Maximum gap near the Fermi level, change in volume per atom and distance to the site's neighbours for a set of point defects in crystals that contain sulfur

For 12 point defects in crystals that contain sulfur, the maximum gap near the Fermi level, change in volume per atom and distance to the site's neighbours were calculated with VASP 6.6.1 at the r2SCAN level and are given in the table.

| crystal | crystal structure | defect | max. gap near the Fermi level (eV) | change in volume (%) | mean distance to neighbours (Å) |
|---|---|---|---|---|---|
| CsLaS2 | R-3m | As-doped, cell of 28 atoms | 1.401 | 1.16 | 3.0665 |
| Cd4Se3S | P-43m | In-doped, cell of 32 atoms | 0.996 | 1.11 | 2.6221 |
| ZnCd5Se3S3 | P3m1 | Sb-doped, cell of 36 atoms | 0.888 | 1.68 | 2.7438 |
| Zn2GaCuS4 | I-42m | 12.5% Br | 1.080 | 5.40 | 2.6180 |
| Sr4Te3S | Pm-3m | K-doped, cell of 32 atoms | 2.366 | 0.35 | 3.3484 |
| Cd5Te4S | R3m | Li-doped, cell of 30 atoms | 0.753 | -1.82 | 2.6388 |
| Cd6Se5S | Cm | 20% Cl | 0.951 | 2.63 | 2.7667 |
| Zn6SeS5 | P3m1 | 20% As | 0.831 | 1.87 | 2.4588 |
| CdCu2SnS4 | I-42m | 25% Mg | 0.651 | 5.17 | 2.4520 |
| CoAsS | P2_13 | 25% P | 0.621 | 0.05 | 2.2649 |
| RbLaS2 | R-3m | Y-doped, cell of 28 atoms | 2.957 | -1.62 | 2.8034 |
| Cd3HgS4 | Amm2 | Al-doped, cell of 32 atoms | 1.119 | -0.88 | 2.2773 |

For most crystals in the table, a larger distance to the site's neighbours corresponds to a larger maximum gap near the Fermi level. This does not hold for Li-doped Cd5Te4S and Al-doped Cd3HgS4: Li-doped Cd5Te4S has the larger distance to the site's neighbours of the two, 2.6388 Å compared with 2.2773 Å, while its maximum gap near the Fermi level of 0.753 eV is smaller than the 1.119 eV of Al-doped Cd3HgS4. Of all crystals in the table, K-doped Sr4Te3S has the largest distance to the site's neighbours, at 3.3484 Å. CoAsS with 25% P has the smallest, at 2.2649 Å. For Cd6Se5S with 20% Cl and Y-doped RbLaS2, the distance to the site's neighbours is nearly the same (2.7667 Å, 2.8034 Å), whereas the maximum gap near the Fermi level is 0.951 eV for Cd6Se5S with 20% Cl and 2.957 eV for Y-doped RbLaS2.